### Crystals that contain platinum: Fermi velocity and density of states near the Fermi level

The following table gives the Fermi velocity and density of states near the Fermi level of 13 crystals that contain platinum. The values are results of LAK calculations carried out in VASP 6.6.1. No relaxation was performed at this stage. The structures had already been relaxed with PBEsol. The column of mean atomic mass derives from the formula alone, not from the calculations.

| crystal | structure | mean Fermi velocity (×10⁵ m/s) | DOS within 0.2 eV of the Fermi level (states/eV per atom) | mean atomic mass (u) |
|---|---|---|---|---|
| AuPt | R-3m | 7.518 | 0.48 | 196 |
| BaPtPb | P-6m2 | 5.915 | 0.58 | 180 |
| PtRh | R-3m | 4.503 | 1.59 | 149 |
| ZnNiPt2 | P4/mmm | 5.213 | 0.50 | 129 |
| CoPt | CsCl type | 5.026 | 0.73 | 127 |
| FePt | CsCl type | 3.887 | 1.13 | 125 |
| Cu2AgPt | C2/m | 7.912 | 0.33 | 108 |
| CoNiPdPt | Pmmm | 3.607 | 0.81 | 105 |
| CoNiPtRu | Pmmm | 5.660 | 0.35 | 103 |
| Fe2PdPt | I4/mmm | 5.216 | 0.52 | 103 |
| ZnPtAs2 | R3m | 6.131 | 0.46 | 103 |
| FeCoNiPt | Pmmm | 5.077 | 0.42 | 92 |
| Al2Pt | P4/mmm | 8.541 | 0.38 | 83 |

The Fermi velocity and the density of states near the Fermi level broadly run against each other: crystals whose Fermi velocity is higher mostly have a lower density of states near the Fermi level. BaPtPb and FeCoNiPt do not fit the pattern. With 5.915 ×10⁵ m/s, BaPtPb has a higher Fermi velocity than FeCoNiPt with 5.077 ×10⁵ m/s, yet the density of states near the Fermi level of BaPtPb (0.58 states/eV per atom) is higher than that of FeCoNiPt (0.42 states/eV per atom). AuPt and CoNiPtRu likewise depart from the tendency. With 7.518 ×10⁵ m/s against 5.660 ×10⁵ m/s, AuPt has the higher Fermi velocity, but its density of states near the Fermi level (0.48 states/eV per atom) is higher than that of CoNiPtRu (0.35 states/eV per atom). No crystal in the table exceeds PtRh in density of states near the Fermi level (1.59 states/eV per atom), and none falls below Cu2AgPt (0.33 states/eV per atom).

The calculations cannot tell whether each of these crystals can be made, and a number of them are purely hypothetical.